The density and lattice parameter a of 11 crystals with the rock-salt structure that contain fluorine were calculated with PBE, using VASP 6.6.1, and are given in the table.

| crystal | density (g/cm³) | a (Å) |
|---|---|---|
| TlF | 8.1 | 5.68 |
| HfF | 11.2 | 4.90 |
| OsF | 11.6 | 4.92 |
| SiF | 2.5 | 5.02 |
| ZrF | 6.2 | 4.92 |
| NaF | 2.7 | 4.70 |
| CaF | 2.6 | 5.31 |
| SeF | 4.6 | 5.19 |
| SmF | 7.9 | 5.22 |
| MoF | 6.9 | 4.79 |
| TeF | 5.9 | 5.48 |

Here lattice parameter a says little about density. Density is highest for OsF (11.6 g/cm³) and lowest for SiF (2.5 g/cm³).